Films with (0001) faces: surface energy and mean nearest-neighbour distance

The table below lists the surface energy and mean nearest-neighbour distance of 17 films with (0001) faces, all calculated with PET-OMat-S in UPET.

```
crystal       crystal structure    film  surface energy (J/m²)  mean nearest-neighbour distance (Å)
VAlO3(0001)                 R-3  18.2 Å                   1.36                               1.9086
VSi2(0001)               P6_222  10.6 Å                   1.98                               2.4699
Zn(0001)                    hcp  14.8 Å                   0.40                               2.7105
Ga2O3(0001)                R-3c   9.0 Å                   0.91                               1.8996
TiNiO3(0001)                R-3  13.8 Å                   1.76                               1.8819
LiIn2(0001)           CdI2 type  21.7 Å                   0.63                               3.0334
Mn3Ge(0001)            P6_3/mmc   6.3 Å                   1.59                               2.5220
Al3Ni2(0001)              P-3m1  14.8 Å                   1.67                               2.4286
Co3W(0001)             P6_3/mmc   6.1 Å                   2.67                               2.4771
VGaSb(0001)              P3_112   9.3 Å                   0.83                               2.6921
NbCo3(0001)            P6_3/mmc   6.2 Å                   2.37                               2.5174
MnFe2(0001)               P-3m1   4.8 Å                   2.77                               2.2887
Li3Ga2(0001)               R-3m   9.2 Å                   1.64                               2.5902
Ag(0001)                   R-3m  21.8 Å                   0.69                               2.9294
K3Sb(0001)             P6_3/mmc  21.4 Å                   0.17                               3.5793
Ni(0001)                    hcp  10.0 Å                   1.95                               2.4631
In2Pt3(0001)           P6_3/mmc  13.7 Å                   0.67                               2.7584
```

The mean nearest-neighbour distance and the surface energy are broadly linked in an inverse way, in that crystals with a larger mean nearest-neighbour distance mostly show a lower surface energy. The tendency does not hold everywhere. Compared with Ga2O3(0001), NbCo3(0001) has a larger mean nearest-neighbour distance (2.5174 Å against 1.8996 Å) but a higher surface energy (2.37 J/m² against 0.91 J/m²).

A further exception appears with Co3W(0001) and VAlO3(0001). The mean nearest-neighbour distance of Co3W(0001) is larger, at 2.4771 Å compared with 1.9086 Å for VAlO3(0001), but its surface energy, 2.67 J/m², is higher than that of VAlO3(0001), which is 1.36 J/m². Of all the crystals in the table, MnFe2(0001) has the highest surface energy, at 2.77 J/m², and K3Sb(0001) has the lowest, at 0.17 J/m². The crystals Mn3Ge(0001) and Co3W(0001) have nearly the same mean nearest-neighbour distance, 2.5220 Å and 2.4771 Å, yet their surface energy differs clearly: 1.59 J/m² against 2.67 J/m².